Point defects in crystals that contain manganese compared by change in volume per atom and distance to the site's neighbours

Here we look at 14 point defects in crystals that contain manganese. For each one, the change in volume per atom and distance to the site's neighbours were computed with PET-OMat-S, using UPET, and the results are collected in the table.

```
crystal     crystal structure                                              defect  change in volume (%)  mean distance to neighbours (Å)
Cs2MnTe2                 C2/c                          Ba-doped, cell of 30 atoms                 −2.60                             3.90
CaMn2O4                  Fddd                          Co-doped, cell of 28 atoms                 −1.17                             1.92
Mg3MnO4                  C2/m                          Ni-doped, cell of 48 atoms                 −0.96                             2.16
Li2MnO2                 P-3m1                                             8.33% N                 −0.37                             2.10
MnFe3Ni4               I4/mmm                                            8.33% Cr                 −0.35                             2.51
VMn2Al                Heusler                                            12.5% Ga                  0.02                             2.52
MnFeCo2Ni4               Pmm2                                            12.5% Cu                  0.36                             2.52
MnCo7                    R-3m                          Al-doped, cell of 32 atoms                  0.37                             2.45
Mn3CdSe4                 P3m1  6.25% Bi, +2.4% biaxial strain in the (0001) plane                  0.56                             2.80
Mn3Co3Ge2                Amm2                                              25% Zn                  0.76                             2.59
MnNiP                   P-62m                                            16.7% Cu                  0.87                             2.31
MnGaCo2               Heusler                          Ti-doped, cell of 32 atoms                  1.37                             2.50
Mn3Fe3Si2               P-6m2                                              25% Ga                  1.54                             2.55
Mn2P                    P-62m                                            11.1% Se                  2.12                             2.51
```

Of all the crystals listed, Mn2P with 11.1% Se has the largest change in volume per atom and Ba-doped Cs2MnTe2 the smallest change in volume per atom, with 2.12 % and −2.60 %. The change in volume per atom and the distance to the site's neighbours do not follow each other in any clear way across these crystals. If we take only the crystals that contain oxygen, there are 3 of them, and their mean change in volume per atom is −0.83 %. The remaining ones come to 0.46 %.